For 10 crystals that contain nitrogen, the Debye temperature and band gap have been calculated with r2SCAN, using VASP. The results are collected in the table below.

```
crystal	structure	elastic Debye temperature (K)	band gap (eV)
Sc3InN4	R-3m	731	1.04
VN	WC type	1064	0.00
Y2PN	P4/mmm	510	0.00
W3P2N	R32	408	0.00
HfNF	half-Heusler	452	4.41
YSc4N5	I4/m	823	0.43
In2PN	Pmc2_1	328	0.00
AlIn2N3	I-4m2	484	0.87
AlGa2BP2N2	Pm	649	0.31
TaV2N3	R32	805	0.00
```

- A comparison of band gap and Debye temperature across the table reveals no clear trend.
- Taking separately the 4 crystals that contain phosphorus, one obtains a mean Debye temperature of 474 K. The other crystals give a mean of 726 K.
- The Debye temperature ranges from 328 K for In2PN to 1064 K for VN.